### Density and elastic constant C33 of crystals that contain palladium

In this example we look at 9 crystals that contain palladium. For each of them the table gives the density and elastic constant C33, all calculated with r2SCAN using VASP.

```
crystal          density (g/cm³)  C33 (GPa)
PdO (P4_2/mmc)               8.1      353.9
PdPt (P4/mmm)               16.6      281.8
Hf3Pd5 (P4/mmm)             13.0      275.1
Zr3Pd5 (P4/mmm)              9.5      264.1
NiPd (P4/mmm)               10.6      236.4
CdPd (WC type)              10.5      224.7
PdS (NiAs type)              7.1      209.4
PdS (P4_2/m)                 6.6      203.4
HgPd (P4/mmm)               14.4      152.0
```

Knowing the elastic constant C33 of a crystal in this table does not tell us much about its density, since the two show no clear relation here.